Below are 16 sulfur-doped crystals with their distance to the site's neighbours, change in volume per atom and gap between filled and empty levels, each calculated with r2SCAN+D4 using the unnamed code.

```
crystal     crystal structure                     defect  mean distance to neighbours (Å)  change in volume (%)  gap between filled and empty levels (eV)
AlIn4As2P3                R3m  S-doped, cell of 30 atoms                           2.6317                  1.16                                     0.000
SiC                       R3m  S-doped, cell of 70 atoms                           2.2021                  1.46                                     0.000
Al2GaInN4                  Cm  S-doped, cell of 32 atoms                           2.2854                  4.58                                     0.000
B3PC6N2                    P1  S-doped, cell of 48 atoms                           1.8257                  3.19                                     0.000
AuO                    P2_1/c  S-doped, cell of 32 atoms                           2.2581                  2.31                                     0.321
Cu3PSe4                Pmn2_1  S-doped, cell of 32 atoms                           2.2348                 -1.06                                     0.444
Ca3SiO                   Imma  S-doped, cell of 30 atoms                           2.5889                  5.79                                     0.534
BiSeO                  I4/mmm  S-doped, cell of 30 atoms                           2.2211                 -0.83                                     0.702
Sr3SiO                   Pnma  S-doped, cell of 40 atoms                           2.7990                  4.07                                     0.819
Al2CuAgTe4                I-4  S-doped, cell of 32 atoms                           2.3836                 -2.31                                     1.561
Sr5TeSe4                 I4/m  S-doped, cell of 40 atoms                           3.0997                 -0.52                                     2.507
Ca2Ga2O5                 Ima2  S-doped, cell of 36 atoms                           2.2435                  4.37                                     2.509
LaCuO2                   R-3m  S-doped, cell of 32 atoms                           1.9934                  3.02                                     2.573
Mg2BiAsO6                Cmcm  S-doped, cell of 40 atoms                           2.4765                  3.39                                     3.308
MgSe              zinc blende  S-doped, cell of 54 atoms                           2.4739                 -0.54                                     3.389
ZnAl2O4                spinel  S-doped, cell of 28 atoms                           2.2179                  4.63                                     3.639
```

We see no clear trend linking the change in volume per atom to the gap between filled and empty levels in this set.